### Computed ionisation energy, minimum direct gap and electron affinity of films with (11-20) faces

We calculated ionisation energy, minimum direct gap and electron affinity for 12 films with (11-20) faces. The method was HSE06 and the program was VASP. The results are collected in the table below. Before these calculations, each structure had been relaxed with PBE.

```
crystal            crystal structure                    film  ionisation energy (eV)  minimum direct gap (eV)  electron affinity (eV)
BeTe(11-20)                 wurtzite                  12.0 Å                   5.838                      3.0                     2.8
Mg2AsI(11-20)                    R3m                   4.4 Å                   5.688                      2.9                     3.1
ScAlN2(11-20)                   P3m1                   5.0 Å                   4.885                      2.8                     2.2
SrMgTeSe(11-20)                  R3m                   8.7 Å                   5.105                      2.6                     2.5
InSb(11-20)                 wurtzite                   4.7 Å                   5.402                      2.0                     3.4
InCuTe2(11-20)                  P3m1                   4.4 Å                   5.496                      1.9                     3.6
Al2CS(11-20)                     R3m                  10.4 Å                   5.252                      1.7                     3.5
AlGaInAs3(11-20)                P3m1                  10.4 Å                   5.464                      1.7                     4.0
AlBAs2(11-20)                      –  9 Å, As at the surface                   5.355                      1.5                     4.3
Mg2Sn2As3P(11-20)                  –   9 Å, P at the surface                   5.585                      1.2                     4.4
BeSnAs2(11-20)                   R3m                   8.0 Å                   5.261                      1.1                     4.3
LuY2Ni3Sb3(11-20)               P3m1                   9.0 Å                   3.701                      0.5                     3.2
```

Sorting the rows by minimum direct gap reveals a pattern. Crystals whose minimum direct gap is larger tend to have an electron affinity that is smaller, though not in every case. The tendency does not hold everywhere. Take AlGaInAs3(11-20) and LuY2Ni3Sb3(11-20). The minimum direct gap of AlGaInAs3(11-20) is 1.7 eV and that of LuY2Ni3Sb3(11-20) is 0.5 eV, so AlGaInAs3(11-20) has the larger minimum direct gap. Even so, the electron affinity of AlGaInAs3(11-20) is larger than that of LuY2Ni3Sb3(11-20), 4.0 eV compared with 3.2 eV.